# Calculated formation energy and volume per atom for crystals that contain molybdenum

Below are formation energy and volume per atom of 6 crystals that contain molybdenum. They come from PET-OMat-S+D3(BJ) calculations run in UPET 0.3.1.

```
crystal,structure,formation energy (eV/atom),volume per atom (Å³)
WMoTe2Se2,Pmn2_1,-0.337,23.0
WMoS4,P-6m2,-0.982,17.6
Mo2TeSe3,Cm,-0.574,21.0
Mo4Te3Se5,Pm,-0.518,21.6
MoSeS,P-3m1,-0.841,18.6
Mo2TeS3,Cm,-0.820,19.2
```

Sorted by the volume per atom, the crystals stand in exactly the same order as sorted by the formation energy. For the 3 crystals that contain sulfur, the mean formation energy is -0.881 eV/atom. For the rest it is -0.476 eV/atom. Of all entries, WMoTe2Se2 has the highest formation energy (-0.337 eV/atom). WMoS4 has the lowest (-0.982 eV/atom).